Density and volume per atom: results for crystals of space group I4/mcm that contain silicon

Here are the calculated density and volume per atom of 14 crystals of space group I4/mcm that contain silicon. Method: PET-OMat-S, run in UPET 0.3.1.

```
crystal    density (g/cm³)  volume per atom (Å³)
Mo5Si3               8.038                 14.56
MnSi2                4.864                 12.64
Ca5Si3               2.188                 27.01
Mo2Si                8.352                 14.58
CrFe4SiB2            6.905                  9.77
Cr5SiB2              6.356                 10.11
W2Si                14.873                 14.73
NiSi2                5.073                 12.53
LiSi2                2.440                 14.32
FeSi2                4.981                 12.45
Ti5Si3               4.341                 15.47
Zr5Si3               5.847                 19.18
Ta2Si               13.329                 16.19
Sr5Si3               3.333                 32.53
```

We see no clear link between the density and the volume per atom here. To get the density in g/cm³, take the mean atomic mass in u, divide by the volume per atom in Å³, and multiply by 1.6605. Across the table, the volume per atom ranges from 9.77 Å³ for CrFe4SiB2 to 32.53 Å³ for Sr5Si3.